For 8 point defects in crystals that contain tellurium, the distance to the site's neighbours, maximum gap near the Fermi level and change in volume per atom were calculated with r2SCAN+D3(BJ) using VASP, and the results are given below.

| crystal | crystal structure | defect | mean distance to neighbours (Å) | max. gap near the Fermi level (eV) | change in volume (%) |
|---|---|---|---|---|---|
| BiSb3Te6 | R3m | P-doped, cell of 30 atoms | 2.6385 | 0.38 | -2.57 |
| Sb2Te3 | R-3m | Mg-doped, cell of 35 atoms | 2.9789 | 0.56 | -1.75 |
| Ga2In2Te3S | P3m1 | Cd-doped, cell of 32 atoms | 2.7874 | 0.80 | -1.47 |
| BiSb3Te5Se | R3m | Cd-doped, cell of 30 atoms | 3.0499 | 0.43 | -1.37 |
| W4Te2SeS5 | Cm | 12.5% Ta | 2.4745 | 0.51 | 0.41 |
| Bi2Sb4Te9 | Cm | Br-doped, cell of 30 atoms | 3.2600 | 0.24 | 0.47 |
| WMoTeS3 | P3m1 | Cl-doped, cell of 24 atoms | 2.5495 | 0.26 | 0.76 |
| Bi5SbTe5Se4 | P3m1 | 25% I | 3.2140 | 0.20 | 4.25 |

Among these crystals, the change in volume per atom is largest for Bi5SbTe5Se4 with 25% I (4.25 %) and smallest for P-doped BiSb3Te6 (-2.57 %). Crystals with a larger change in volume per atom mostly have a smaller maximum gap near the Fermi level. Cd-doped Ga2In2Te3S goes against this tendency: its change in volume per atom is larger than that of P-doped BiSb3Te6 (-1.47 % against -2.57 %), yet its maximum gap near the Fermi level is larger (0.80 eV against 0.38 eV). For the 3 crystals that contain selenium, the mean change in volume per atom comes to 1.10 %. The remaining crystals have a mean of -0.91 %.